**Table of band gap, volume per atom and density for crystals of space group Cc that contain germanium**

We look at 14 crystals of space group Cc that contain germanium. The table gives their band gap, volume per atom and density. The values were calculated in GPAW with PBE. The mean atomic mass does not come from the calculations. It is found from the formula alone.

```
crystal    band gap (eV)  volume per atom (Å³)  density (g/cm³)  mean atomic mass (u)
GeTe4C             0.318                 33.05             4.98                  99.2
GeSe4C             1.197                 27.17             4.08                  66.8
Si2Ge3Sn           0.385                 24.33             4.47                  65.5
SiGe3              0.000                 21.05             4.85                  61.5
GeSeS              1.991                 27.44             3.71                  61.2
Li2GeSe3           1.582                 24.44             3.66                  53.9
SiGe               0.564                 22.09             3.78                  50.4
Li2GeSe2S          1.685                 23.02             3.32                  46.1
SiGeSnS6           1.645                 25.78             2.95                  45.8
Ge2CSO             1.476                 18.28             3.73                  41.1
Si3Ge              0.000                 19.29             3.38                  39.2
Li2GeSeS2          1.915                 21.99             2.89                  38.3
SiGeCSO            2.304                 17.35             3.08                  32.2
Li2GeS3            2.373                 20.89             2.42                  30.4
```

Of all the crystals, GeTe4C has the largest volume per atom. It is 33.05 Å³. At the other end stands SiGeCSO, with 17.35 Å³. Sort the crystals by volume per atom. The mean atomic mass then mostly grows as well. So a larger volume per atom tends to mean a higher mean atomic mass. The trend has exceptions. One is SiGeSnS6. Its volume per atom is 25.78 Å³, above the 21.05 Å³ of SiGe3. But its mean atomic mass, 45.8 u, is lower than the 61.5 u of SiGe3. Compare SiGe3 with Li2GeS3. The volume per atom is almost equal, 21.05 Å³ and 20.89 Å³. But the mean atomic mass is 61.5 u for SiGe3 and 30.4 u for Li2GeS3.

Keep in mind that volumes from PBE are usually slightly larger than measured ones. The densities are therefore slightly too low.